## Calculated change in volume per atom, maximum gap near the Fermi level and distance to the site's neighbours of point defects in crystals that contain aluminium

Listed: change in volume per atom, maximum gap near the Fermi level and distance to the site's neighbours of 17 point defects in crystals that contain aluminium, computed with PBEsol in VASP 6.6.1.

| crystal | crystal structure | defect | change in volume (%) | max. gap near the Fermi level (eV) | mean distance to neighbours (Å) |
|---|---|---|---|---|---|
| Sc3AlInN5 | R3m | 20% O | 3.6 | 0.271 | 2.3720 |
| Al3Ga2InN6 | P3m1 | Pb-doped, cell of 36 atoms | 3.7 | 0.482 | 2.2911 |
| AlGa2As3 | P3m1 | Te-doped, cell of 24 atoms | 3.0 | 0.494 | 2.7031 |
| AlSb | Cmc2_1 | 6.25% Te, +0.5% biaxial strain in the (11-20) plane | 0.3 | 0.917 | 2.7627 |
| Al2In3AsP4 | Cm | Hg-doped, cell of 30 atoms | -0.3 | 0.996 | 2.5419 |
| Al2CdS4 | spinel | Bi-doped, cell of 28 atoms | 2.9 | 1.028 | 2.6377 |
| Al4GaAs5 | Cm | 12.5% Cd | 1.7 | 1.147 | 2.6053 |
| Al7InN8 | P3m1 | 12.5% C | 1.3 | 1.508 | 1.9839 |
| ScAl2N3 | Cm | 8.33% C | 1.2 | 2.385 | 2.0287 |
| Al3Ga5N8 | Cm | In-doped, cell of 32 atoms | 2.1 | 2.390 | 2.0953 |
| GaAlN2 | P3m1 | O-doped, −2% biaxial strain in the (0001) plane, cell of 36 atoms | 0.8 | 2.461 | 1.9679 |
| ScAl2InN4 | I-4 | Si-doped, −1% biaxial strain in the (001) plane, cell of 32 atoms | -1.9 | 2.611 | 1.8223 |
| AlBiO3 | R3c | 25% Sn | 6.0 | 2.655 | 2.0540 |
| Al5Ga3N8 | P3m1 | 8.33% Si | 0.0 | 2.815 | 1.7818 |
| AlBN2 | P3m1 | Si-doped, −2% biaxial strain in the (0001) plane, cell of 32 atoms | 0.1 | 2.976 | 1.7484 |
| GaAl3N4 | Pm | Mg-doped, cell of 32 atoms | 1.4 | 3.333 | 2.0445 |
| YAlO3 | R32 | Zr-doped, cell of 40 atoms | -0.8 | 3.605 | 2.1643 |

AlSb with 6.25% Te has the largest distance to the site's neighbours in the table, at 2.7627 Å. Si-doped AlBN2 has the smallest, at 1.7484 Å. A larger maximum gap near the Fermi level mostly goes with a smaller distance to the site's neighbours here. Against this trend, the distance to the site's neighbours of Zr-doped YAlO3 (2.1643 Å) is larger than that of O-doped GaAlN2 (1.9679 Å), even though the maximum gap near the Fermi level of Zr-doped YAlO3 (3.605 eV) is larger than that of O-doped GaAlN2 (2.461 eV).